Using PBE+D3(BJ) within GPAW 26.7.0, we calculated the formation energies of 15 crystals that contain rhenium. The results are collected in the table. Values of the mean atomic mass follow from the formula of each crystal and are not calculation results.

<table>
<tr><th>crystal</th><th>structure</th><th>formation energy (eV/atom)</th><th>mean atomic mass (u)</th></tr>
<tr><td>TaReSe4</td><td>P-6m2</td><td>-0.48</td><td>114</td></tr>
<tr><td>Ti2NbReS8</td><td>P3m1</td><td>-1.05</td><td>53</td></tr>
<tr><td>TaRe2WTe8</td><td>Pm</td><td>-0.13</td><td>147</td></tr>
<tr><td>ReWTe3Se</td><td>Pm</td><td>-0.10</td><td>139</td></tr>
<tr><td>Re2W2TeSe7</td><td>P3m1</td><td>-0.25</td><td>118</td></tr>
<tr><td>TaReW2Se8</td><td>P-6m2</td><td>-0.50</td><td>114</td></tr>
<tr><td>Re2TeSe3</td><td>P3m1</td><td>-0.02</td><td>123</td></tr>
<tr><td>ReMoS4</td><td>Pm</td><td>-0.72</td><td>68</td></tr>
<tr><td>ReSnS4</td><td>P-6m2</td><td>-0.28</td><td>72</td></tr>
<tr><td>ReAsF</td><td>P-6m2</td><td>-0.11</td><td>93</td></tr>
<tr><td>V3ReSe4S4</td><td>P-6m2</td><td>-0.70</td><td>65</td></tr>
<tr><td>Ta2ReMoSe8</td><td>P3m1</td><td>-0.60</td><td>106</td></tr>
<tr><td>ReMo3Se4S4</td><td>P-6m2</td><td>-0.69</td><td>77</td></tr>
<tr><td>Ta3ReTe4S4</td><td>Pm</td><td>-0.70</td><td>114</td></tr>
<tr><td>ReMoSe2S2</td><td>Pm</td><td>-0.58</td><td>84</td></tr>
</table>

Of all entries, Re2TeSe3 shows the highest formation energy, -0.02 eV/atom, whereas the formation energy of Ti2NbReS8, -1.05 eV/atom, is the lowest. Crystals with a higher mean atomic mass tend to have a higher formation energy. This tendency is not without exceptions. Although Ta3ReTe4S4 has the higher mean atomic mass (114 u against 72 u for ReSnS4), its formation energy of -0.70 eV/atom is lower than that of ReSnS4, -0.28 eV/atom. A comparable exception arises for TaReSe4 and ReAsF. The higher mean atomic mass belongs to TaReSe4 (114 u, compared with 93 u for ReAsF), but the formation energy of TaReSe4, -0.48 eV/atom, is lower than that of ReAsF, -0.11 eV/atom.